**Crystals of space group Pmm2 that contain tin: calculated densities of states near the Fermi level**

The table lists the densities of states near the Fermi level of 10 crystals of space group Pmm2 that contain tin, calculated with PW91 in FLEUR MaX-R8.1. The crystal structures had been relaxed with PBEsol before these calculations. The mean atomic mass is not a calculated result but follows directly from the chemical formula.

```json
[
  {"crystal": "CuAg2Sn", "DOS within 0.2 eV of the Fermi level (states/eV per atom)": 0.260, "mean atomic mass (u)": 99.50},
  {"crystal": "CuAg5Sn2", "DOS within 0.2 eV of the Fermi level (states/eV per atom)": 0.271, "mean atomic mass (u)": 105.04},
  {"crystal": "AlCu6Sn", "DOS within 0.2 eV of the Fermi level (states/eV per atom)": 0.277, "mean atomic mass (u)": 65.87},
  {"crystal": "NiCuAgSn", "DOS within 0.2 eV of the Fermi level (states/eV per atom)": 0.410, "mean atomic mass (u)": 87.20},
  {"crystal": "NiCuAuSn", "DOS within 0.2 eV of the Fermi level (states/eV per atom)": 0.422, "mean atomic mass (u)": 109.48},
  {"crystal": "V2SiSnH2", "DOS within 0.2 eV of the Fermi level (states/eV per atom)": 0.469, "mean atomic mass (u)": 41.78},
  {"crystal": "V2GeSnH2", "DOS within 0.2 eV of the Fermi level (states/eV per atom)": 0.511, "mean atomic mass (u)": 49.21},
  {"crystal": "ZrV2SnH2", "DOS within 0.2 eV of the Fermi level (states/eV per atom)": 0.525, "mean atomic mass (u)": 52.31},
  {"crystal": "V2SnPbH2", "DOS within 0.2 eV of the Fermi level (states/eV per atom)": 0.807, "mean atomic mass (u)": 71.64},
  {"crystal": "Ta3Nb3Sn2", "DOS within 0.2 eV of the Fermi level (states/eV per atom)": 1.171, "mean atomic mass (u)": 132.37}
]
```

The density of states near the Fermi level and the mean atomic mass show no clear relation in this set. Averaged over the 5 crystals that contain copper, the density of states near the Fermi level is 0.328 states/eV per atom, against 0.697 states/eV per atom for the other crystals. The highest density of states near the Fermi level in the set belongs to Ta3Nb3Sn2, at 1.171 states/eV per atom, while CuAg2Sn has the lowest density of states near the Fermi level, at 0.260 states/eV per atom.